Films that contain potassium compared by surface energy, minimum direct gap and ionisation energy

For 13 films that contain potassium we tabulate the surface energy, minimum direct gap and ionisation energy. These are computed results, obtained with PBEsol using Quantum ESPRESSO 7.5.

| crystal | crystal structure | film | surface energy (J/m²) | minimum direct gap (eV) | ionisation energy (eV) |
|---|---|---|---|---|---|
| KSnAs(10-10) | P6_3mc | 3.6 Å | 0.44 | 0.86 | 4.321 |
| K2HgO2(100) | I4/mmm | 3.9 Å | 0.27 | 1.87 | 2.796 |
| KSbO3(11-20) | R-3 | 8.1 Å | 0.71 | 2.28 | 6.353 |
| K2Ge2Pb2O7(10-10) | P-3 | 10.0 Å | 0.58 | 2.51 | 4.713 |
| KY2AgO4(010) | C2/m | 8.6 Å | 1.06 | 2.58 | 4.322 |
| KH(110) | rock salt | 15.9 Å | 0.33 | 2.90 | 3.412 |
| K5Br2Cl3(11-20) | R-3m | 6.8 Å | 0.26 | 3.93 | 5.516 |
| KLaC2O6(010) | Cm | 7.8 Å | 0.34 | 4.27 | 6.353 |
| KCSN(010) | Pbcm | 6.6 Å | 0.16 | 4.32 | 6.170 |
| K4NaCl5(010) | Immm | 9.2 Å | 0.13 | 4.95 | 6.251 |
| KClO3(11-20) | R3m | 8.6 Å | 0.13 | 5.29 | 6.478 |
| K2GeF6(10-10) | P-3m1 | 4.9 Å | 0.23 | 5.93 | 7.105 |
| CsKSiF6(110) | F-43m | 12.1 Å | 0.12 | 6.69 | 7.852 |

The surface energy and the minimum direct gap tend to move in opposite directions: a higher surface energy mostly goes with a smaller minimum direct gap. One case running against this is KY2AgO4(010), whose surface energy (1.06 J/m²) exceeds that of KSnAs(10-10) (0.44 J/m²) while its minimum direct gap (2.58 eV) is larger than that of KSnAs(10-10) (0.86 eV). The tendency fails too for K2Ge2Pb2O7(10-10) relative to K2HgO2(100). The surface energy of K2Ge2Pb2O7(10-10) is higher (0.58 J/m² and 0.27 J/m² respectively), but its minimum direct gap is larger (2.51 eV and 1.87 eV respectively). The minimum direct gap ranges from 0.86 eV for KSnAs(10-10) up to 6.69 eV for CsKSiF6(110).